## Outward shift of the neighbours, defect formation energy and maximum shift of a host atom of scandium vacancies

The outward shift of the neighbours, defect formation energy and maximum shift of a host atom listed here for 10 scandium vacancies are calculated values (PBEsol, VASP).

| crystal | crystal structure | defect | mean outward shift of neighbours (Å) | defect formation energy (eV) | max. shift of a host atom (Å) |
|---|---|---|---|---|---|
| ScNiSb | half-Heusler | Sc vacancy, cell of 23 atoms | 0.02 | 3.95 | 0.0 |
| Sc3AlN4 | R-3m | Sc vacancy (site 1 of 2), cell of 31 atoms | 0.10 | 9.55 | 0.1 |
| ScAlIn2N4 | C2/m | Sc vacancy, cell of 31 atoms | 0.14 | 8.76 | 0.2 |
| ScInN2 | R-3m | Sc vacancy, cell of 27 atoms | 0.17 | 8.97 | 0.2 |
| Sc5GaN6 | C2/m | Sc vacancy (site 3 of 3), cell of 35 atoms | 0.14 | 9.18 | 0.2 |
| YSc2In2N5 | Cm | Sc vacancy (site 2 of 2), cell of 29 atoms | 0.18 | 9.28 | 0.2 |
| Sc2AlGaS6 | R3 | Sc vacancy (site 2 of 2), cell of 29 atoms | -0.05 | 8.30 | 0.3 |
| Sc4CCl4O | – | Sc vacancy (next to 1 C, 3 Cl and 2 O), sheet, cell of 19 atoms | 0.04 | 2.86 | 0.4 |
| ScNi2 | cubic Laves | Sc vacancy, cell of 23 atoms | -0.06 | 0.49 | 0.5 |
| Li2ScAg2 | C2/m | Sc vacancy, cell of 29 atoms | -0.15 | 0.96 | 0.5 |

A larger outward shift of the neighbours generally goes with a higher defect formation energy here, though not in every case. The tendency fails for the Sc vacancy in ScInN2 compared with the Sc vacancy in Sc3AlN4. Its outward shift of the neighbours is larger (0.17 Å against 0.10 Å), but its defect formation energy is lower (8.97 eV against 9.55 eV). The Sc vacancy in Sc3AlN4 has the highest defect formation energy in the table (9.55 eV), and the Sc vacancy in ScNi2 has the lowest defect formation energy (0.49 eV). Mean defect formation energy: 9.15 eV for the 5 crystals that contain nitrogen, 3.31 eV for the remaining ones.